The table below lists change in volume per atom and distance to the site's neighbours for 14 hydrogen-doped crystals, calculated with MACE-MPA-0 in MACE 0.3.16.

| crystal | crystal structure | defect | change in volume (%) | mean distance to neighbours (Å) |
|---|---|---|---|---|
| Zn4SiSnO8 | F-43m | H-doped, cell of 56 atoms | 1.3 | 1.509 |
| Y2Si2O7 | P2_1/m | H-doped, cell of 44 atoms | -0.3 | 1.510 |
| GeNi2O4 | spinel | H-doped, cell of 28 atoms | 1.3 | 1.567 |
| ScInCu2O4 | C2/m | H-doped, −0.75% biaxial strain in the (001) plane, cell of 32 atoms | 0.1 | 1.570 |
| CsOs2O6 | Fd-3m | H-doped, cell of 36 atoms | -0.3 | 1.887 |
| RuO2 | P4_2/mnm | H-doped, cell of 24 atoms | -0.6 | 1.997 |
| Ta2CN | Pmma | H-doped, cell of 32 atoms | 0.1 | 2.273 |
| In2O3 | R-3c | H-doped, cell of 40 atoms | 0.2 | 2.303 |
| Hf3CN2 | P2/m | H-doped, cell of 24 atoms | 0.2 | 2.328 |
| ZrN | rock salt | H-doped, cell of 32 atoms | 0.0 | 2.337 |
| Hf2CN | P4/mmm | H-doped, cell of 32 atoms | 0.3 | 2.356 |
| In2CO | P3m1 | H-doped, cell of 36 atoms | 0.4 | 2.382 |
| Si | Ia-3 | H-doped, cell of 32 atoms | 0.0 | 2.398 |
| Sr2CaO3 | P-3m1 | H-doped, −2.4% biaxial strain in the (0001) plane, cell of 24 atoms | 0.9 | 2.580 |

Across these crystals, distance to the site's neighbours and change in volume per atom vary without a clear connection. H-doped Zn4SiSnO8 (distance to the site's neighbours 1.509 Å, change in volume per atom 1.3 %) and H-doped Y2Si2O7 (distance to the site's neighbours 1.510 Å, change in volume per atom -0.3 %) match closely in distance to the site's neighbours but not in change in volume per atom.